Properties of selenium vacancies in crystals that contain sulfur: outward shift of the neighbours, maximum shift of a host atom and defect formation energy

The table lists the outward shift of the neighbours, maximum shift of a host atom and defect formation energy of 10 selenium vacancies in crystals that contain sulfur, as calculated with PBE+D3(BJ) in the unnamed code.

```
crystal,crystal structure,defect,mean outward shift of neighbours (Å),max. shift of a host atom (Å),defect formation energy (eV)
Hf2TeSe2S,P3m1,"Se vacancy (site 1 of 2), cell of 23 atoms",0.03,0.03,3.97
Mo4SeS7,P3m1,"Se vacancy, cell of 47 atoms",-0.05,0.06,2.67
Ti2SeS3,P3m1,"Se vacancy, cell of 23 atoms",0.10,0.11,2.69
GeSeS,P-3m1,"Se vacancy, cell of 53 atoms",0.23,0.23,0.50
In4TeSeS2,P3m1,"Se vacancy, cell of 31 atoms",-0.26,0.26,2.31
GaIn3Se2S2,P3m1,"Se vacancy (site 2 of 2), +1.5% biaxial strain in the (0001) plane, cell of 31 atoms",-0.26,0.27,2.16
Nb2Se3S,P-6m2,"Se vacancy (site 2 of 3), cell of 35 atoms",0.23,0.51,2.65
Sn2TeSeS2,P3m1,"Se vacancy (site 2 of 2), cell of 35 atoms",0.07,0.56,1.32
GaTlSeS,P3m1,"Se vacancy (next to 3 Tl), cell of 31 atoms",-0.14,1.01,0.90
VSeS,P-6m2,"Se vacancy (site 2 of 2), cell of 35 atoms",0.45,1.57,1.57
```

The Se vacancy in Hf2TeSe2S shows the highest defect formation energy of the table and the Se vacancy in GeSeS the lowest. Crystals with a larger maximum shift of a host atom mostly have a lower defect formation energy. One exception is given by the Se vacancy in Nb2Se3S and the Se vacancy in GeSeS, with values of maximum shift of a host atom of 0.51 Å and 0.23 Å and values of defect formation energy of 2.65 eV and 0.50 eV. Here the crystal with the larger maximum shift of a host atom, the Se vacancy in Nb2Se3S, has the higher defect formation energy.

Defect energies are given for neutral defects, with atoms exchanged with the pure elements.